# Crystals of space group P-3m1 that contain oxygen: density, volume per atom and formation energy

For 11 crystals of space group P-3m1 that contain oxygen, the density, volume per atom and formation energy below were calculated with HSE06 in VASP. The formula alone fixes the mean atomic mass, so it is not a result of the calculations.

| crystal | mean atomic mass (u) | density (g/cm³) | volume per atom (Å³) | formation energy (eV/atom) |
|---|---|---|---|---|
| MgZn2O3 | 34 | 5.8 | 9.6 | -1.9033 |
| Mg4ZnHgO6 | 38 | 6.3 | 10.2 | -2.1043 |
| LaScAl2O6 | 33 | 4.7 | 11.8 | -3.2665 |
| Ca2MgO3 | 25 | 3.4 | 12.3 | -2.8858 |
| Y2O3 | 45 | 5.6 | 13.4 | -3.7308 |
| YBiO3 | 69 | 8.0 | 14.3 | -2.3657 |
| Bi2O3 | 93 | 10.2 | 15.2 | -1.0399 |
| Y2CuAgO4 | 52 | 5.4 | 15.9 | -2.5111 |
| La2O3 | 65 | 6.6 | 16.3 | -3.5899 |
| Ba2MgO3 | 58 | 5.7 | 16.8 | -2.3763 |
| Ba8S7O | 84 | 4.5 | 30.8 | -2.2210 |

As a tendency, the mean atomic mass is higher where the volume per atom is larger. Compare Ba2MgO3 and Bi2O3: Ba2MgO3 has the larger volume per atom (16.8 Å³, 15.2 Å³), but the lower mean atomic mass (58 u, 93 u). Ba8S7O has the largest volume per atom in the table, 30.8 Å³. MgZn2O3 has the smallest volume per atom, 9.6 Å³.